### Calculated band gaps for crystals that contain oxygen

This table holds the calculated band gaps of 8 crystals that contain oxygen. The calculations were done in GPAW at the LDA level. For the geometry, we used structures that had already been relaxed with r2SCAN. The mean atomic mass is taken from the formula of each crystal rather than from the calculations.

| crystal | band gap (eV) | mean atomic mass (u) |
|---|---|---|
| Ag6SbAsO8 (P23) | 0.0 | 61 |
| MgZnO2 (R-3m) | 2.6 | 30 |
| CsZnAs3O6 (R3) | 2.8 | 47 |
| LaYAl2O6 (P-3m1) | 3.4 | 38 |
| HfSi2SnO8 (Imm2) | 2.9 | 40 |
| Sn2Pb3O7 (Cmcm) | 2.0 | 81 |
| BiO2 (rutile) | 0.0 | 80 |
| K2CaC2O6 (R-3m) | 4.2 | 22 |

In most cases, the crystal with the larger band gap has the lower mean atomic mass. HfSi2SnO8 and MgZnO2 go against this tendency. With a band gap of 2.9 eV, HfSi2SnO8 is above MgZnO2 (2.6 eV), while the mean atomic mass of HfSi2SnO8, 40 u, is higher than that of MgZnO2, 30 u.